We calculate the bulk modulus and Poisson's ratio of 10 crystals that contain gallium with SevenNet-0, using SevenNet, and collect the results in the table below.

| crystal | structure | bulk modulus (GPa) | Poisson's ratio |
|---|---|---|---|
| YAl2GaO6 | R3 | 175.91 | 0.3056 |
| AlGaAuSb3 | Imm2 | 48.01 | 0.4175 |
| Ba3VGa3Si2O14 | P321 | 92.91 | 0.3083 |
| Li3AlGa2O6 | C2/m | 124.96 | 0.2742 |
| GaFe2Sb | P2_1 | 124.94 | 0.3963 |
| Ga6P5N | C222 | 71.61 | 0.3156 |
| AlGa2F9 | P-3m1 | 112.77 | 0.2796 |
| Ga2Se2S | Cm | 23.70 | 0.2407 |
| Ga5AsP4 | I-4m2 | 70.12 | 0.3201 |
| Al3Ga4InN8 | Cm | 181.46 | 0.2886 |

AlGaAuSb3 has the highest Poisson's ratio in the table, 0.4175, and Ga2Se2S has the lowest, 0.2407. If you sort by bulk modulus, the Poisson's ratios come out with no clear pattern. A similar bulk modulus does not guarantee a similar Poisson's ratio: Li3AlGa2O6 and GaFe2Sb have 124.96 GPa and 124.94 GPa, but 0.2742 and 0.3963.

Whether all of these crystals can be made is a question these calculations do not answer. Some exist only on paper.